### Calculated volume per atom and density of crystals that contain oxygen

For 8 crystals that contain oxygen, the volume per atom and density have been calculated with RPBE+D4, using VASP. The results are collected in the table below. The mean atomic mass listed in the table is not a result of the calculations but follows directly from the chemical formula.

| crystal | volume per atom (Å³) | mean atomic mass (u) | density (g/cm³) |
|---|---|---|---|
| HfO2 (fluorite) | 10.8 | 70.2 | 10.8 |
| HfO2 (P2_1/c) | 11.5 | 70.2 | 10.1 |
| ZnHgO2 (P4/mmm) | 13.1 | 74.5 | 9.5 |
| SnO2 (Pa-3) | 11.3 | 50.2 | 7.4 |
| WO3 (P4/nmm) | 14.2 | 58.0 | 6.8 |
| BaZrO3 (cubic perovskite) | 15.1 | 55.3 | 6.1 |
| ZnO (wurtzite) | 12.2 | 40.7 | 5.6 |
| Sr3SnO (Pm-3m) | 27.8 | 79.5 | 4.8 |

The values of density are bounded by those of HfO2 (fluorite) and Sr3SnO, at 10.8 g/cm³ and 4.8 g/cm³ respectively. A higher density is, for the most part, accompanied by a smaller volume per atom.

This does not hold for WO3 and ZnO. The density is 6.8 g/cm³ for WO3 and 5.6 g/cm³ for ZnO, while the volume per atom is 14.2 Å³ and 12.2 Å³, so the volume per atom of WO3 is larger. Its larger volume per atom notwithstanding, WO3 is denser than ZnO. The explanation lies in the mean atomic mass, which is 58.0 u for WO3 and 40.7 u for ZnO.